Worked example: the lattice parameter a and lattice parameter b of crystals of space group P2_1 that contain nitrogen

Here we look at 8 crystals of space group P2_1 that contain nitrogen. Their lattice parameter a and lattice parameter b, as listed below, are results of calculations with SevenNet-l3i5, performed in SevenNet. Unlike the other columns, the mean atomic mass does not come from the calculations but from the formula of each crystal.

```
crystal,a (Å),mean atomic mass (u),b (Å)
TiSiN2O,5.6373,24.0,5.070
MgZnSi2N4,5.2896,25.2,5.058
SiGeN2O,5.3986,28.9,5.025
YScAlN3,6.1610,33.8,5.068
YAlGaN3,5.8450,37.9,5.266
AlGaInN3,5.7120,42.3,5.331
YAlInN3,6.0852,45.5,5.429
HfNbNO3,5.1119,55.6,5.133
```

The table suggests a connection between mean atomic mass and lattice parameter b. Crystals with a higher mean atomic mass usually show a larger lattice parameter b as well. The trend does not hold for SiGeN2O and TiSiN2O. Although the mean atomic mass of SiGeN2O is higher (28.9 u compared with 24.0 u), its lattice parameter b of 5.025 Å is smaller than the 5.070 Å of TiSiN2O.

Another exception is found when HfNbNO3 is compared with AlGaInN3. The mean atomic mass of HfNbNO3 is higher, at 55.6 u compared with 42.3 u for AlGaInN3, but its lattice parameter b of 5.133 Å is smaller than the value of 5.331 Å for AlGaInN3. Among these crystals, the lattice parameter b is largest for YAlInN3 and smallest for SiGeN2O, with values of 5.429 Å and 5.025 Å respectively. If we separate the 4 crystals that contain aluminium from the rest, we find an average lattice parameter b of 5.274 Å for this group and 5.072 Å for the remaining crystals.